## Computed band gap and effective hole mass for a set of crystals that contain cadmium

What follows is a table of 8 crystals that contain cadmium together with their band gap and effective hole mass, each value calculated with EV93 in VASP 6.6.1. Structural relaxation was carried out earlier with r2SCAN, and the relaxed structures served as input for these calculations.

```
crystal	structure	band gap (eV)	hole mass (mₑ)
Mg2CdSeS2	Cmc2_1	3.13	0.8
MgCdSnS3	P3m1	0.92	0.6
Zn2CdHgS4	R3m	1.28	0.5
MgCd4Te3Se2	R3m	0.92	0.3
ZnCd4Te3Se2	R3m	0.88	0.3
Zn2CdHgSe4	R3m	0.68	0.3
CdHg2SeS2	Cmc2_1	0.48	0.2
Cd4HgTe3Se2	R3m	0.49	0.2
```

Across the table, crystals with a larger effective hole mass mostly have a larger band gap as well, although the link is not strict. The tendency does not hold for MgCdSnS3 and Zn2CdHgS4. Here the crystal with the larger effective hole mass is MgCdSnS3 (0.6 mₑ against 0.5 mₑ), but the band gap of MgCdSnS3 (0.92 eV) is smaller than that of Zn2CdHgS4 (1.28 eV).